Here are calculated values for 10 crystals that contain antimony, covering formation energy, density and mean nearest-neighbour distance, obtained with PET-OMat-S using UPET.

| crystal | structure | formation energy (eV/atom) | density (g/cm³) | mean nearest-neighbour distance (Å) |
|---|---|---|---|---|
| Mg6PdSb | Amm2 | -0.21 | 3.642 | 2.892 |
| CsSb | P2_12_12_1 | -0.46 | 4.240 | 3.367 |
| AlInBSb3 | Cm | 0.16 | 5.193 | 2.474 |
| Ga2In2SbAs3 | P3m1 | -0.18 | 5.232 | 2.609 |
| GeSnSb2TeSe4 | Cm | -0.23 | 5.502 | 2.704 |
| La4BiSb3 | Pm-3m | -1.20 | 6.591 | 3.289 |
| AgSbSe2 | R-3m | -0.18 | 6.655 | 2.880 |
| LaSb2 | Cmce | -0.88 | 6.847 | 3.075 |
| NaScBi2Sb2 | Pm | -0.29 | 6.982 | 3.135 |
| MnPd2Sb | Pm-3m | -0.28 | 9.384 | 2.737 |

As a rough rule in this table, the mean nearest-neighbour distance is smaller for crystals whose formation energy is higher, although not every pair follows it. The trend breaks for Mg6PdSb relative to MnPd2Sb, where a higher formation energy (-0.21 eV/atom rather than -0.28 eV/atom) comes with a mean nearest-neighbour distance that is larger, namely 2.892 Å rather than 2.737 Å. Looking at the formation energy, the extremes are AlInBSb3 at 0.16 eV/atom and La4BiSb3 at -1.20 eV/atom.